A table of Fermi velocity and volume per atom for crystals with the bcc structure

We report the Fermi velocity and volume per atom of 16 crystals with the bcc structure, calculated at the optB88-vdW level with CP2K.

\begin{tabular}{lrr}
\hline
crystal & mean Fermi velocity (×10⁵ m/s) & volume per atom (Å³) \\
\hline
Ti & 3.055 & 16.956 \\
Ba & 3.597 & 61.813 \\
Hf & 3.896 & 22.112 \\
V & 3.917 & 13.348 \\
Zr & 4.111 & 22.628 \\
Nb & 5.445 & 18.280 \\
Ta & 5.899 & 18.171 \\
Pt & 6.480 & 15.986 \\
Mo & 7.842 & 15.813 \\
W & 8.075 & 16.072 \\
K & 8.224 & 72.200 \\
Li & 8.693 & 20.233 \\
Na & 10.986 & 36.273 \\
In & 13.905 & 28.391 \\
Ag & 14.030 & 18.220 \\
Al & 16.978 & 17.263 \\
\hline
\end{tabular}

In this set, volume per atom and Fermi velocity appear unrelated.